The table lists the surface energy and mean nearest-neighbour distance of 12 films with (110) faces that contain nitrogen. All values were calculated with PET-MAD-S 1.6 in UPET.

```
crystal        crystal structure    film  surface energy (J/m²)  mean nearest-neighbour distance (Å)
Ti2CN(110)                P4/mmm   8.5 Å                   1.61                                 2.07
ZrHfCN(110)               P4/mmm   9.2 Å                   1.61                                 2.23
MoN(110)                  I4/mmm   8.0 Å                   2.05                                 2.01
ZrN(110)               rock salt   8.1 Å                   2.81                                 2.22
Ga2AsN(110)                 C2/m   6.8 Å                   0.97                                 1.91
YScN2(110)                P4/mmm   4.7 Å                   1.06                                 2.19
Zr2CN(110)                P4/mmm   4.6 Å                   1.82                                 2.24
AlN(110)               rock salt  10.0 Å                   3.44                                 1.96
YN(110)                rock salt   8.6 Å                   2.49                                 2.33
Ti2TaWN2(110)               P4mm   4.3 Å                   1.75                                 2.07
ZrTiN2(110)               P4/mmm   6.7 Å                   1.36                                 2.15
Sc2CN(110)                P4/mmm   6.9 Å                   1.45                                 2.24
```

No clear tendency connects the surface energy with the mean nearest-neighbour distance in these crystals. The mean nearest-neighbour distance is largest for YN(110) (2.33 Å) and smallest for Ga2AsN(110) (1.91 Å).